Here are 7 crystals that contain boron, each with its net spin moment per atom and mean nearest-neighbour distance as calculated with PBEsol in VASP.

| crystal | structure | net moment per atom (μB) | mean nearest-neighbour distance (Å) |
|---|---|---|---|
| MnB | Pnma | 0.87 | 1.97 |
| Fe2CoPdB2 | Pma2 | 0.82 | 2.15 |
| FePtB | Ima2 | 0.78 | 2.21 |
| FeNiB2 | I4_1md | 0.19 | 1.93 |
| LaVBN | P4/nmm | 0.10 | 1.96 |
| SrYTiB2O7 | R3 | 0.08 | 1.60 |
| FeNiB2 | P2_1/c | 0.05 | 1.94 |

There is a clear tendency here. Where the net spin moment per atom is larger, the mean nearest-neighbour distance is usually larger too. MnB and FePtB are an exception. MnB has a larger net spin moment per atom than FePtB (0.87 μB and 0.78 μB), but a smaller mean nearest-neighbour distance (1.97 Å and 2.21 Å). The mean nearest-neighbour distance is largest for FePtB (2.21 Å) and smallest for SrYTiB2O7 (1.60 Å).